## Crystals of space group P3m1: density and volume per atom

Calculations with CHGNet 0.3.0 in the chgnet package supply the density and volume per atom of the 12 crystals of space group P3m1 shown below. The mean atomic mass given in the table is determined by the composition alone and does not derive from the calculations.

\begin{tabular}{lrrr}
\hline
crystal & density (g/cm³) & volume per atom (Å³) & mean atomic mass (u) \\
\hline
ScAl2N3 & 3.280 & 11.892 & 23.5 \\
YAl7N8 & 3.508 & 11.534 & 24.4 \\
Si3GeC4 & 3.835 & 11.092 & 25.6 \\
MgCoO2 & 3.901 & 12.265 & 28.8 \\
TiMoCN & 6.854 & 10.287 & 42.5 \\
AlBAs2 & 4.315 & 18.050 & 46.9 \\
MgCdSn4O6 & 5.349 & 18.303 & 59.0 \\
AlInSbN & 5.285 & 21.803 & 69.4 \\
ZnCdSeS & 4.813 & 24.911 & 72.2 \\
Cd2SeS & 4.972 & 28.041 & 84.0 \\
MgCdTe2 & 4.615 & 35.251 & 98.0 \\
CoNiPt & 13.561 & 12.764 & 104.2 \\
\hline
\end{tabular}

As a rule, the volume per atom and the mean atomic mass rise together in this table, although individual crystals may depart from this. An exception is found in ScAl2N3 and TiMoCN. The volume per atom of ScAl2N3 is larger (11.892 Å³ against 10.287 Å³), but its mean atomic mass, at 23.5 u, is lower than that of TiMoCN, at 42.5 u. The values of volume per atom lie between 10.287 Å³, found for TiMoCN, and 35.251 Å³, found for MgCdTe2. A mean volume per atom of 26.627 Å³ is found for the 4 crystals that contain cadmium, and one of 13.711 Å³ for all other crystals in the table.